### Calculated values of formation energy, mean nearest-neighbour distance and density for crystals that contain rhodium

The table lists the formation energy, mean nearest-neighbour distance and density of 12 crystals that contain rhodium, calculated with r2SCAN in VASP. No calculation enters the mean atomic mass, which is fixed by the chemical formula.

```
crystal               formation energy (eV/atom)  mean nearest-neighbour distance (Å)  density (g/cm³)  mean atomic mass (u)
PtRh (R-3m)                              -0.0055                                 2.74           16.992                   149
Ta3NbRh12 (Im-3m)                        -0.6243                                 2.74           13.405                   117
TaCuRhRu (P4mm)                          -0.3303                                 2.63           13.082                   112
RhSn (P2_13)                             -0.4546                                 2.70           10.715                   111
Rh2Sb (antifluorite)                     -0.3848                                 2.60           10.100                   109
Al4RhIr3 (Im-3m)                         -1.0936                                 2.59           12.223                    98
AlGaCu2Rh2Ru2 (P4mm)                     -0.2168                                 2.55           10.039                    79
CoNi2RhRu (Cm)                            0.0939                                 2.53           10.415                    76
Al3NiPtRh (P4mm)                         -0.9435                                 2.54            9.229                    73
Al7Rh3WMo (P312)                         -0.3948                                 2.62            7.365                    65
Al4Ni3Rh (Im-3m)                         -0.7738                                 2.51            6.577                    48
Li2AlRh (F-43m)                          -0.4878                                 2.58            4.503                    36
```

Crystals with a larger mean nearest-neighbour distance tend to have a higher mean atomic mass as well. Compared with AlGaCu2Rh2Ru2, Al7Rh3WMo has a larger mean nearest-neighbour distance (2.62 Å against 2.55 Å) but a lower mean atomic mass (65 u against 79 u), contrary to the trend. The comparison of Li2AlRh with CoNi2RhRu gives another counterexample. Of the two, Li2AlRh has the larger mean nearest-neighbour distance, 2.58 Å against 2.53 Å. Its mean atomic mass, however, is lower than that of CoNi2RhRu, 36 u against 76 u.